## Films that contain sulfur: calculated minimum direct gap and ionisation energy

Calculations with GPAW 26.7.0 at the PBE level supply the minimum direct gap and ionisation energy of the 10 films that contain sulfur assembled in the table. The structures had been optimised beforehand with r2SCAN, a different method from that of the present calculations.

```
crystal         crystal structure    film  minimum direct gap (eV)  ionisation energy (eV)
MgS(001)                rock salt   7.8 Å                      3.2                     5.6
MgCdSeS(11-20)               P3m1   4.2 Å                      2.9                     6.4
Zn2BeSeS2(010)               Imm2  22.2 Å                      2.6                     5.8
ZnS(001)                 P4_2/mnm  11.4 Å                      2.5                     6.1
BaS(11-20)              NiAs type   4.4 Å                      2.4                     4.6
K2S(111)             antifluorite  17.0 Å                      2.0                     3.1
NaYS2(11-20)                 R-3m   9.8 Å                      1.9                     4.7
MgPbS2(010)                  Pmmn  17.1 Å                      1.9                     4.6
CdHgS2(100)                Pmn2_1   6.3 Å                      1.7                     5.9
CdS(110)              zinc blende  12.4 Å                      1.5                     6.0
```

The highest ionisation energy in the set belongs to MgCdSeS(11-20) (6.4 eV), and the lowest to K2S(111) (3.1 eV). The minimum direct gaps do not follow the ionisation energies in any recognisable way across these crystals. The 3 crystals that contain cadmium have a mean ionisation energy of 6.1 eV, compared with 4.9 eV for the remainder.